### Films that contain silver: calculated minimum direct gap, ionisation energy and electron affinity

The table below lists the minimum direct gap, ionisation energy and electron affinity of 6 films that contain silver, all calculated with HSE06 in VASP 6.6.1. The crystal structures had been relaxed beforehand with PBE.

```
crystal	crystal structure	film	minimum direct gap (eV)	ionisation energy (eV)	electron affinity (eV)
AlAgSe2(110)	I-42d	10.7 Å	2.662	6.5	3.87
AgHF2(10-10)	R-3m	8.9 Å	2.725	7.7	4.94
CuAgCl2(11-20)	P3m1	7.9 Å	2.909	6.6	3.70
ScAgS2(11-20)	R3m	3.8 Å	3.133	6.5	3.39
YAgF4(11-20)	R-3m	7.9 Å	4.738	7.6	2.87
Li4AgCl5(100)	I4/mmm	3.7 Å	4.786	7.4	2.64
```

As a rule, crystals with a larger minimum direct gap tend to have a smaller electron affinity, though the tendency is not strict. Compare AgHF2(10-10) with AlAgSe2(110). Although AgHF2(10-10) has the larger minimum direct gap (2.725 eV versus 2.662 eV), its electron affinity of 4.94 eV is larger than that of AlAgSe2(110), which is 3.87 eV. Of the crystals in the table, Li4AgCl5(100) has the largest minimum direct gap, at 4.786 eV, and AlAgSe2(110) the smallest, at 2.662 eV.